# Lattice parameter b and mean nearest-neighbour distance of crystals of space group C222

The lattice parameter b and mean nearest-neighbour distance given below for 13 crystals of space group C222 were obtained from PBE calculations performed with ABINIT.

```json
[
  {"crystal": "TiC2O6", "b (Å)": 9.02, "mean nearest-neighbour distance (Å)": 1.4257},
  {"crystal": "HfGe2SnO8", "b (Å)": 9.99, "mean nearest-neighbour distance (Å)": 1.9404},
  {"crystal": "W2MoSi6", "b (Å)": 8.00, "mean nearest-neighbour distance (Å)": 2.5726},
  {"crystal": "Si2GeO6", "b (Å)": 9.09, "mean nearest-neighbour distance (Å)": 1.6353},
  {"crystal": "Ti2SnO6", "b (Å)": 10.31, "mean nearest-neighbour distance (Å)": 1.8292},
  {"crystal": "SnC2O6", "b (Å)": 8.93, "mean nearest-neighbour distance (Å)": 1.4476},
  {"crystal": "ZrTi3O8", "b (Å)": 10.03, "mean nearest-neighbour distance (Å)": 1.9538},
  {"crystal": "Ge2SnO6", "b (Å)": 9.86, "mean nearest-neighbour distance (Å)": 1.7666},
  {"crystal": "ZrHfTi2O8", "b (Å)": 10.21, "mean nearest-neighbour distance (Å)": 1.9975},
  {"crystal": "Ti2NbGe6", "b (Å)": 8.61, "mean nearest-neighbour distance (Å)": 2.6811},
  {"crystal": "GeC2O6", "b (Å)": 8.31, "mean nearest-neighbour distance (Å)": 1.4273},
  {"crystal": "HfTi2O6", "b (Å)": 10.34, "mean nearest-neighbour distance (Å)": 1.8322},
  {"crystal": "Ti2CO6", "b (Å)": 8.74, "mean nearest-neighbour distance (Å)": 1.5749}
]
```

Ti2NbGe6 shows the largest mean nearest-neighbour distance of all entries, 2.6811 Å. At the other end of the range lies TiC2O6, with 1.4257 Å. We find no consistent trend linking the mean nearest-neighbour distance to the lattice parameter b among the entries listed.